Consider 10 crystals of space group P6_3/mmc. For each of them, minimum optical phonon frequency and shear modulus were calculated with PBE, using GPAW 26.7.0, and the results are collected in the table.

| crystal | min. optical phonon at Γ (cm⁻¹) | shear modulus (GPa) |
|---|---|---|
| ScN | 235 | 70.83 |
| Nb2BP | 132 | 139.51 |
| TiGe | 101 | 16.50 |
| Al | 79 | 27.71 |
| NaNbS2 | 52 | 49.19 |
| SrReH9 | 52 | 18.77 |
| BaAl2P2 | 43 | 39.88 |
| K3Bi | 27 | 5.93 |
| AlInTe3 | −79 | 11.01 |
| CaReH9 | −174 | 12.53 |

Reading down the column, Nb2BP has the highest shear modulus, 139.51 GPa, and K3Bi the lowest, 5.93 GPa. Minimum optical phonon frequency and shear modulus tend to move together here, a higher minimum optical phonon frequency mostly coming with a higher shear modulus.

Compare TiGe with BaAl2P2. With 101 cm⁻¹ against 43 cm⁻¹, TiGe has the higher minimum optical phonon frequency, and still its shear modulus is lower: 16.50 GPa against 39.88 GPa. Likewise, compare K3Bi with CaReH9. The minimum optical phonon frequency of K3Bi is higher (27 cm⁻¹ versus −174 cm⁻¹), and still its shear modulus of 5.93 GPa is lower than that of CaReH9, which is 12.53 GPa. Before reading the table further, recall the convention: a phonon frequency listed as negative is imaginary. Such a frequency tells us that this form of the structure is not stable.